## Calculated minimum direct gap and lattice parameter a of crystals of space group P-4m2 that contain phosphorus

Calculations with PBE+D4 in CP2K 2026.2 supplied the minimum direct gap and lattice parameter a shown below for 6 crystals of space group P-4m2 that contain phosphorus.

<table>
<tr><th>crystal</th><th>minimum direct gap (eV)</th><th>a (Å)</th></tr>
<tr><td>Ga2SbP</td><td>0.153</td><td>4.082</td></tr>
<tr><td>Al2SbP</td><td>0.626</td><td>4.100</td></tr>
<tr><td>AlGa2InP4</td><td>1.463</td><td>3.928</td></tr>
<tr><td>Al2AsP</td><td>1.491</td><td>3.932</td></tr>
<tr><td>GaInP2</td><td>0.897</td><td>3.999</td></tr>
<tr><td>GaAlP2</td><td>1.575</td><td>3.853</td></tr>
</table>

The lattice parameter a is largest for Al2SbP and smallest for GaAlP2, the two values being 4.100 Å and 3.853 Å. Crystals with a larger minimum direct gap tend to have a smaller lattice parameter a, although the relation is not strict. The tendency does not hold for Al2SbP and Ga2SbP. With a minimum direct gap of 0.626 eV, Al2SbP exceeds Ga2SbP (0.153 eV), while its lattice parameter a of 4.100 Å is larger than the 4.082 Å of Ga2SbP.